Below are 7 crystals that contain arsenic. Their transverse speed of sound and mean nearest-neighbour distance come from PBE calculations run in the unnamed plane-wave code.

```
crystal	transverse speed of sound (km/s)	mean nearest-neighbour distance (Å)
AlGa2As2N (Pm)	3.1	2.18
Si3As4 (P-43m)	3.1	2.42
Al3As2P (P3m1)	3.6	2.43
Al3Ga3Sb2As4 (Cm)	2.8	2.51
Ga7Sb3As4 (R3)	2.5	2.54
Ga3BiAs2 (I-4m2)	2.2	2.56
In6AsP5 (C222)	2.5	2.59
```

The largest mean nearest-neighbour distance in the set belongs to In6AsP5 at 2.59 Å, the smallest to AlGa2As2N at 2.18 Å. On the whole, the transverse speed of sound falls as the mean nearest-neighbour distance rises: where the mean nearest-neighbour distance is larger, the transverse speed of sound tends to be lower. Compare Al3As2P and AlGa2As2N: the mean nearest-neighbour distance is 2.43 Å for Al3As2P and 2.18 Å for AlGa2As2N, while the transverse speed of sound is 3.6 km/s and 3.1 km/s. So here the larger mean nearest-neighbour distance goes with the higher transverse speed of sound.